## Crystals of three elements and their calculated elastic constant C33, formation energy and Young's modulus

For 8 crystals of three elements, I computed the elastic constant C33, formation energy and Young's modulus with SIESTA at the vdW-DF-cx level, and the results are collected in the following table.

| crystal | C33 (GPa) | formation energy (eV/atom) | Young's modulus (GPa) |
|---|---|---|---|
| CsCdSb (P4/nmm) | 32.8 | −0.522 | 29 |
| Na2MgHg (P6_3/mmc) | 37.5 | −0.195 | 18 |
| GaInS2 (P-6m2) | 45.4 | −0.736 | 50 |
| LiNbCl6 (R-3) | 46.5 | −1.679 | 35 |
| AlTlSb2 (P-4m2) | 58.3 | 0.049 | 51 |
| Pb4Bi2O (I4/mmm) | 97.6 | −0.271 | 31 |
| Ta2VP3 (P-6) | 278.2 | −0.320 | 138 |
| Ta2VC3 (P-6) | 591.4 | −0.124 | 223 |

As a tendency, the elastic constant C33 and the Young's modulus rise together: the crystals whose elastic constant C33 is higher are mostly those whose Young's modulus is higher. The tendency does not hold for Pb4Bi2O and GaInS2. The elastic constant C33 is 97.6 GPa for Pb4Bi2O and 45.4 GPa for GaInS2, so it is higher for Pb4Bi2O, whereas the Young's modulus of Pb4Bi2O (31 GPa) is lower than that of GaInS2 (50 GPa). At 591.4 GPa, the elastic constant C33 of Ta2VC3 is the highest in the set. The lowest elastic constant C33 belongs to CsCdSb, with 32.8 GPa.